This brief records the density, mean nearest-neighbour distance and lattice parameter c calculated for 7 crystals of space group I4/mcm. All values came from vdW-DF-cx calculations run in VASP 6.6.1.

<table>
<tr><th>crystal</th><th>density (g/cm³)</th><th>mean nearest-neighbour distance (Å)</th><th>c (Å)</th></tr>
<tr><td>In2Cu</td><td>8.37</td><td>2.766</td><td>5.362</td></tr>
<tr><td>RuGe2</td><td>8.73</td><td>2.566</td><td>5.510</td></tr>
<tr><td>In2Co</td><td>8.79</td><td>2.663</td><td>5.599</td></tr>
<tr><td>In2Rh</td><td>9.38</td><td>2.761</td><td>5.783</td></tr>
<tr><td>RuSn2</td><td>9.69</td><td>2.781</td><td>5.725</td></tr>
<tr><td>In2Pt</td><td>11.59</td><td>2.821</td><td>5.523</td></tr>
<tr><td>In2Ir</td><td>11.81</td><td>2.786</td><td>5.724</td></tr>
</table>

In2Pt had the largest mean nearest-neighbour distance, at 2.821 Å, and RuGe2 the smallest, at 2.566 Å. Where the mean nearest-neighbour distance was larger, the density was usually higher too. In2Cu and In2Co went against this tendency. In2Cu had the larger mean nearest-neighbour distance (2.766 Å against 2.663 Å), yet its density (8.37 g/cm³) was lower than that of In2Co (8.79 g/cm³). RuSn2 and In2Ir had nearly the same mean nearest-neighbour distance (2.781 Å and 2.786 Å) but clearly different densities (9.69 g/cm³ and 11.81 g/cm³). The series In2Co 2.663 Å, In2Rh 2.761 Å, In2Ir 2.786 Å differed in one element only, taken down a group, and the mean nearest-neighbour distance grew at each step.